## Computed density, density of states near the Fermi level, Fermi velocity and volume per atom of elemental crystals

We calculated density, density of states near the Fermi level, Fermi velocity and volume per atom for 14 elemental crystals with rSCAN in VASP, and the results are collected in the table below.

```
crystal,density (g/cm³),DOS within 0.2 eV of the Fermi level (states/eV per atom),mean Fermi velocity (×10⁵ m/s),volume per atom (Å³)
Ag (P6_3/mmc),10.37,0.265,14.14,17.27
Ag (hcp),10.39,0.266,14.19,17.24
Au (hcp),18.61,0.281,13.95,17.57
Al (P6_3/mmc),2.81,0.368,13.40,15.97
Al (hcp),2.79,0.384,15.33,16.05
Sn (I4/mmm),7.24,0.497,16.15,27.22
Bi (Pm-3m),10.01,0.519,17.70,34.68
Bi (hcp),11.06,0.595,11.88,31.38
Fe (bcc),7.96,0.761,4.37,11.65
Ru (hcp),12.45,0.789,6.67,13.48
Zr (hcp),6.48,0.854,3.76,23.39
Pt (bcc),20.88,0.915,7.24,15.51
Ni (bcc),9.29,1.137,3.75,10.49
Zr (bcc),6.64,1.751,4.13,22.81
```

Knowing the volume per atom of a crystal here tells you little about its density. To get density in g/cm³, take the mean atomic mass in u, divide by the volume per atom in Å³, and multiply by 1.6605. Although Ag (hcp) and Au nearly match in volume per atom, at 17.24 Å³ and 17.57 Å³, they are well apart in density, at 10.39 g/cm³ and 18.61 g/cm³. The density is highest for Pt, at 20.88 g/cm³, and lowest for Al (hcp), at 2.79 g/cm³.